# Formation energy and minimum direct gap in crystals that contain hafnium

The following table contains calculated formation energy and minimum direct gap for 9 crystals that contain hafnium. The calculations used PBE as implemented in VASP. The column of mean atomic mass depends only on the formula of each crystal, not on the calculations.

```
crystal               mean atomic mass (u)  formation energy (eV/atom)  minimum direct gap (eV)
Hf2GeN4 (P2_1/m)                     69.38                     -0.9930                     1.54
HfNbCrN3 (P3m1)                      60.90                     -1.0369                     0.27
ZrHf3S8 (Pmm2)                       73.60                     -1.3082                     0.83
HfSn2O6 (P-3m1)                      56.88                     -2.0842                     2.01
HfAl2PbO6 (P-3m1)                    53.56                     -2.5498                     1.75
Ca2HfSnO6 (Fm-3m)                    47.34                     -2.6892                     3.55
KYHf2O6 (Fm-3m)                      58.10                     -3.0648                     2.57
Ba4Hf5PbO15 (P4/mmm)                 75.56                     -3.2374                     3.48
Zr3Hf3Ti2O16 (C2)                    48.37                     -3.3633                     3.43
```

The largest and smallest values of the minimum direct gap are those of Ca2HfSnO6 (3.55 eV) and HfNbCrN3 (0.27 eV). A larger minimum direct gap tends to accompany a lower formation energy, though not in every case. Ca2HfSnO6 departs from this tendency: its minimum direct gap is larger than that of Zr3Hf3Ti2O16 (3.55 eV against 3.43 eV), yet its formation energy is higher (-2.6892 eV/atom against -3.3633 eV/atom). The 6 crystals that contain oxygen have a mean minimum direct gap of 2.80 eV, the others a mean of 0.88 eV.